Here we turn to 6 crystals of space group R3m that contain sulfur. Their elastic constant C44, minimum optical phonon frequency and elastic constant C13, as calculated with rev-vdW-DF2 in VASP 6.6.1, are listed in the table that follows.

```
crystal,C44 (GPa),min. optical phonon at Γ (cm⁻¹),C13 (GPa)
HgSnS2,4.57,20.79,22
ZnSnSeS,4.45,32.71,11
BiSbS3,21.36,47.49,20
ZnSnS2,7.94,39.67,10
HgPbS2,4.27,19.35,27
GeSnTeS,32.01,64.95,25
```

The minimum optical phonon frequency is highest for GeSnTeS, where it reaches 64.95 cm⁻¹, and lowest for HgPbS2, where it comes to 19.35 cm⁻¹. On the whole, crystals with a higher elastic constant C44 also tend to have a higher minimum optical phonon frequency, although the trend is not without exceptions. The tendency does not hold for HgSnS2 and ZnSnSeS. With a higher elastic constant C44 (4.57 GPa against 4.45 GPa), HgSnS2 still has a lower minimum optical phonon frequency (20.79 cm⁻¹ against 32.71 cm⁻¹).